Computed formation energy, volume per atom, density and lattice parameter c of crystals of space group R3c that contain oxygen

Below you will find formation energy, volume per atom, density and lattice parameter c of 12 crystals of space group R3c that contain oxygen. The numbers come from SevenNet-l3i5+D3(BJ) calculations run in SevenNet 0.13.0.

| crystal | formation energy (eV/atom) | volume per atom (Å³) | density (g/cm³) | c (Å) |
|---|---|---|---|---|
| ScAlO3 | -3.3275 | 9.83 | 4.05 | 13.21 |
| LiTaO3 | -2.7558 | 10.63 | 7.37 | 13.84 |
| ScGaO3 | -2.7346 | 10.77 | 5.02 | 13.80 |
| ScInO3 | -2.6076 | 12.37 | 5.58 | 14.47 |
| ZrZnO3 | -2.5383 | 11.94 | 5.69 | 14.43 |
| LiNbO3 | -2.5143 | 10.77 | 4.56 | 14.00 |
| AlGaO3 | -2.5019 | 9.21 | 5.22 | 13.25 |
| NaNbO3 | -2.4571 | 12.24 | 4.45 | 13.88 |
| AlInO3 | -2.3267 | 10.33 | 6.10 | 13.38 |
| AlBiO3 | -2.2029 | 11.01 | 8.56 | 13.24 |
| GaBiO3 | -1.6022 | 12.16 | 8.92 | 13.72 |
| ZnGeO3 | -1.5594 | 9.77 | 6.32 | 13.18 |

The largest lattice parameter c in the table belongs to ScInO3, at 14.47 Å, and the smallest to ZnGeO3, at 13.18 Å. In most cases a larger volume per atom goes along with a larger lattice parameter c.

Compare GaBiO3 with LiNbO3: GaBiO3 has the larger volume per atom, 12.16 Å³ against 10.77 Å³, and still its lattice parameter c is smaller, 13.72 Å against 14.00 Å. The series ScAlO3 13.21 Å, ScGaO3 13.80 Å, ScInO3 14.47 Å swaps one element for the next one down its group, and the lattice parameter c goes up each time.